### Calculated outward shift of the neighbours, defect formation energy and maximum shift of a host atom of point defects in crystals that contain tellurium

Below are 18 point defects in crystals that contain tellurium with their outward shift of the neighbours, defect formation energy and maximum shift of a host atom. All values are calculated, with MACE-MPA-0+D3(BJ) in MACE 0.3.16.

| crystal | crystal structure | defect | mean outward shift of neighbours (Å) | defect formation energy (eV) | max. shift of a host atom (Å) |
|---|---|---|---|---|---|
| Ga2In2Te5S | Cm | S-on-Te antisite (next to 1 Ga and 2 In), cell of 30 atoms | -0.122 | -0.65 | 0.192 |
| BiSbTe3 | – | Bi-on-Te antisite (next to 1 Bi and 2 Sb), sheet, cell of 20 atoms | -0.031 | 0.59 | 0.097 |
| WMoTe2S2 | P3m1 | Mo vacancy (next to 3 S and 3 Te), cell of 35 atoms | -0.136 | 2.85 | 0.215 |
| BiSb3Te6 | Pm | Sb vacancy (site 3 of 3), cell of 29 atoms | -0.086 | 1.03 | 0.240 |
| Sb2Te2Se | R3m | Te vacancy (3-fold site), cell of 34 atoms | -0.031 | 1.31 | 0.153 |
| Mo2TeSe2S | P3m1 | Te-on-S antisite, +1.6% biaxial strain in the (0001) plane, cell of 24 atoms | 0.072 | 0.88 | 0.101 |
| Sb2Te3 | R-3m | Sb-on-Te antisite (6-fold site), cell of 35 atoms | -0.064 | 1.01 | 0.064 |
| GeSb2Te2Se2 | – | Ge-on-Sb antisite (next to 6 Te), sheet, cell of 28 atoms | -0.072 | -0.13 | 0.129 |
| Cd3TeSeS | P3m1 | Te-on-S antisite (site 2 of 2), cell of 36 atoms | 0.234 | 0.53 | 0.362 |
| Mo4TeSe3S4 | P3m1 | Mo vacancy (site 3 of 4), cell of 35 atoms | -0.123 | 4.38 | 0.142 |
| Bi4Te3S3 | C2/m | S-on-Te antisite (3-fold site), cell of 30 atoms | -0.067 | -0.17 | 0.096 |
| W2TeSeS2 | P3m1 | Se-on-Te antisite, cell of 24 atoms | -0.065 | -0.99 | 0.078 |
| Zn3HgTe2Se2 | Pmm2 | Zn-on-Hg antisite, cell of 32 atoms | -0.165 | -0.75 | 0.173 |
| Cd4TeSe2S | Pm | Te-on-Se antisite (site 1 of 2), cell of 32 atoms | 0.138 | 0.54 | 0.150 |
| MgCdTe2 | P3m1 | Mg vacancy, cell of 35 atoms | -0.204 | 2.45 | 0.281 |
| GaTe | C2/m | Ga-on-Te antisite (site 2 of 3), cell of 36 atoms | -0.149 | 0.97 | 0.224 |
| Mo4TeSe7 | P3m1 | Te-on-Mo antisite (site 4 of 4), cell of 48 atoms | 0.172 | 3.98 | 0.393 |
| Ga4TeSeS2 | P3m1 | Se vacancy, cell of 31 atoms | -0.258 | 2.85 | 0.265 |

- Of the crystals listed, the Te-on-S antisite in Cd3TeSeS has the largest outward shift of the neighbours (0.234 Å) and the Se vacancy in Ga4TeSeS2 the smallest outward shift of the neighbours (-0.258 Å).
- In these data the maximum shift of a host atom shows no clear dependence on the outward shift of the neighbours.
- Averaged over the 3 crystals that contain gallium, the outward shift of the neighbours is -0.176 Å. For the rest it is -0.029 Å.

All defects are treated as neutral. Their energies refer to exchange of atoms with the pure elements.